Crystals of space group Pnnm and their density, mean nearest-neighbour distance and band gap

We consider here 8 crystals of space group Pnnm, whose density, mean nearest-neighbour distance and band gap were computed with PBE+D3(BJ) in VASP and are listed in the table that follows.

```
crystal  density (g/cm³)  mean nearest-neighbour distance (Å)  band gap (eV)
AlHO2                3.6                               1.3864            6.1
RuS2                 6.1                               2.2620            0.7
GaTeCl               4.5                               2.3554            2.1
RuSe2                7.9                               2.4484            0.7
MnO2                 5.1                               1.8887            0.2
CaBr2                3.5                               2.8796            4.5
Sb2Se3               6.2                               2.6939            0.3
CuS2                 4.4                               2.1550            0.0
```

Knowing the mean nearest-neighbour distance of a crystal in this set would tell one little about its density. No crystal in the table exceeds CaBr2 in mean nearest-neighbour distance (2.8796 Å), and none falls below AlHO2 (1.3864 Å). Measured band gaps are generally larger than those given by PBE+D3(BJ).